### On the surface energy, electron affinity and mean nearest-neighbour distance of films with (010) faces

Calculations with r2SCAN in the unnamed plane-wave code gave the surface energy, electron affinity and mean nearest-neighbour distance listed here for 6 films with (010) faces.

```
crystal         crystal structure    film  surface energy (J/m²)  electron affinity (eV)  mean nearest-neighbour distance (Å)
NbNiO4(010)                  P2/c  10.9 Å                  1.266                    7.91                               1.8798
HfSiO4(010)                  Cmmm  13.0 Å                  1.385                    5.32                               1.8383
RuPSe(010)                 P2_1/c  11.8 Å                  1.252                    4.75                               2.3399
FeAsSe(010)                P2_1/c   5.8 Å                  1.115                    4.64                               2.2888
Lu2Se3(010)                  Immm   8.3 Å                  0.478                    3.74                               2.7296
Cs2CuAuO2(010)               C2/m   5.8 Å                  0.215                    0.81                               2.1898
```

At the top of the range in electron affinity stood NbNiO4(010) with 7.91 eV, and at the bottom Cs2CuAuO2(010) with 0.81 eV. On the whole, the electron affinity rose with the surface energy, though not in every case. HfSiO4(010) and NbNiO4(010) went against this. HfSiO4(010) had the higher surface energy, 1.385 J/m² against 1.266 J/m², but its electron affinity, 5.32 eV, was smaller than the 7.91 eV of NbNiO4(010). NbNiO4(010) and RuPSe(010) had nearly the same surface energy, 1.266 J/m² and 1.252 J/m², but clearly different electron affinity: 7.91 eV against 4.75 eV.